**Formation energy, basal-plane Drude plasma energy and density of crystals of space group P-3m1**

For 8 crystals of space group P-3m1 I ran PBEsol calculations in GPAW to get the formation energy, basal-plane Drude plasma energy and density. The values are in the table.

| crystal | formation energy (eV/atom) | basal-plane Drude plasma energy (eV) | density (g/cm³) |
|---|---|---|---|
| HfTa2C3 | -0.810 | 6.247 | 14.04 |
| ZrTa2C3 | -0.800 | 6.250 | 11.80 |
| TiTa2C3 | -0.787 | 6.598 | 11.58 |
| TaNbC | -0.611 | 3.007 | 11.55 |
| YAl2Si2 | -0.409 | 5.602 | 3.36 |
| SrAl2Si2 | -0.302 | 2.291 | 2.96 |
| TiAl2 | -0.152 | 5.808 | 3.46 |
| Ga2PbH2 | 0.191 | 3.919 | 7.69 |

On the whole the basal-plane Drude plasma energy goes up with the density, with some exceptions. Compare HfTa2C3 and TiTa2C3. The density of HfTa2C3 is higher (14.04 g/cm³ against 11.58 g/cm³), and still its basal-plane Drude plasma energy is lower (6.247 eV against 6.598 eV). There is one more case of this kind. Although the density of TaNbC (11.55 g/cm³) is higher than that of YAl2Si2 (3.36 g/cm³), the basal-plane Drude plasma energy of TaNbC is lower, 3.007 eV compared with 5.602 eV for YAl2Si2. TiTa2C3 has the highest basal-plane Drude plasma energy in the table (6.598 eV), and SrAl2Si2 has the lowest basal-plane Drude plasma energy (2.291 eV).